The values of net spin moment per atom and formation energy shown here for 9 crystals of space group P-3m1 that contain oxygen were obtained from calculations with PBEsol, run in VASP.

| crystal | net moment per atom (μB) | formation energy (eV/atom) |
|---|---|---|
| Mn2NiO3 | 1.732 | -1.00 |
| MnCoAg2O4 | 0.278 | -1.02 |
| Mn2CdGeO6 | 0.682 | -1.41 |
| Ba3RuSn2O9 | 0.133 | -2.12 |
| Ba3Ta2CoO9 | 0.200 | -2.84 |
| Pr2TeO2 | 0.800 | -2.87 |
| Pr2SeO2 | 0.800 | -3.06 |
| Pr2SO2 | 0.800 | -3.14 |
| Pr2O3 | 0.800 | -3.44 |

Among these crystals, Mn2NiO3 has the largest net spin moment per atom, 1.732 μB, and Ba3RuSn2O9 has the smallest, 0.133 μB. No clear connection between net spin moment per atom and formation energy can be seen among these crystals.